Calculations with rev-vdW-DF2 in VASP provide the mean nearest-neighbour distance, effective hole mass and effective electron mass of 16 crystals that contain aluminium, which are given in the table below. The mean atomic mass is included for reference. It is derived from the formula, not from the calculations.

```
crystal    structure  mean nearest-neighbour distance (Å)  hole mass (mₑ)  mean atomic mass (u)  electron mass (mₑ)
ScAlBN3         P3m1                                1.805           2.803                 20.79                 0.8
Al2PCl          P3m1                                2.494           1.345                 30.10                 0.4
Al2PN          P-6m2                                2.113           1.312                 24.74                 0.2
AlBN2           Aem2                                1.553           1.000                 16.45                 0.5
AlPN2           C2/m                                1.718           0.953                 21.49                 0.6
AlInBN3         Cmcm                                1.688           0.900                 32.44                 0.3
YAlBN3          Cmcm                                1.716           0.894                 28.12                 0.5
AlGa2BN4        P3m1                                1.780           0.834                 29.16                 0.3
AlInAsCl         R3m                                2.607           0.750                 63.04                 0.5
Al2SeS         P-6m2                                2.395           0.518                 41.25                 0.5
AlB4P2N3          Cm                                1.576           0.505                 17.42                 0.6
AlB5P2N4        P3m1                                1.683           0.486                 16.58                 0.8
AlB3P2N2          Cm                                1.750           0.451                 18.67                 0.5
AlSbO3          P4mm                                1.912           0.449                 39.35                 0.3
Al4B4AsN7       Pmm2                                1.616           0.402                 20.26                 1.4
AlInTeSe        P3m1                                2.663           0.325                 87.09                 0.1
```

ScAlBN3 shows the largest effective hole mass in the table (2.803 mₑ), while the smallest belongs to AlInTeSe (0.325 mₑ). The effective hole mass does not follow the mean atomic mass in any evident way here.